For 12 crystals of space group R3, birefringence and mean nearest-neighbour distance were calculated with PBE in VASP. The table sums up what came out.

| crystal | birefringence, extraordinary less ordinary index | mean nearest-neighbour distance (Å) |
|---|---|---|
| Li2TiMoO6 | −0.124 | 1.870 |
| ScIn3O6 | −0.067 | 2.127 |
| ScAlGa2O6 | −0.056 | 1.942 |
| Mg2ZrHfO6 | −0.162 | 2.048 |
| Mg2TiSiO6 | −0.197 | 1.872 |
| LiTi2SbO6 | −0.353 | 1.923 |
| Lu2AlGaO6 | −0.042 | 1.978 |
| KNaTaNbO6 | −0.062 | 2.081 |
| Na2NbSbO6 | −0.394 | 2.053 |
| LaY2ScO6 | −0.066 | 2.193 |
| KLiNb2O6 | −0.142 | 1.989 |
| NaLiTa2O6 | −0.004 | 2.001 |

We could not find any clear link between birefringence and mean nearest-neighbour distance in these results. LaY2ScO6 comes out on top for mean nearest-neighbour distance with 2.193 Å, while Li2TiMoO6 sits at the bottom with 1.870 Å.